For 10 crystals of space group R3 that contain oxygen, the lattice parameter a and band gap were calculated with PBEsol, using SIESTA 5.4.2, and the results are collected in the following table.

| crystal | a (Å) | band gap (eV) |
|---|---|---|
| MnFe2BiO6 | 5.268 | 0.0 |
| Sc3GaO6 | 5.255 | 4.3 |
| InNi2BiO6 | 5.350 | 0.0 |
| Li2ZrMoO6 | 5.187 | 2.5 |
| GaCuSi2O6 | 4.784 | 0.2 |
| Li2MoSnO6 | 5.166 | 2.0 |
| Sc2AlInO6 | 5.233 | 3.3 |
| Sc3InO6 | 5.377 | 3.7 |
| BaSrScBiO6 | 5.910 | 1.5 |
| Y3AlO6 | 5.537 | 4.6 |

No clear relation between the band gap and the lattice parameter a can be seen in this table. For the 3 crystals that contain bismuth, the band gap averages 0.5 eV. The remaining crystals average 2.9 eV.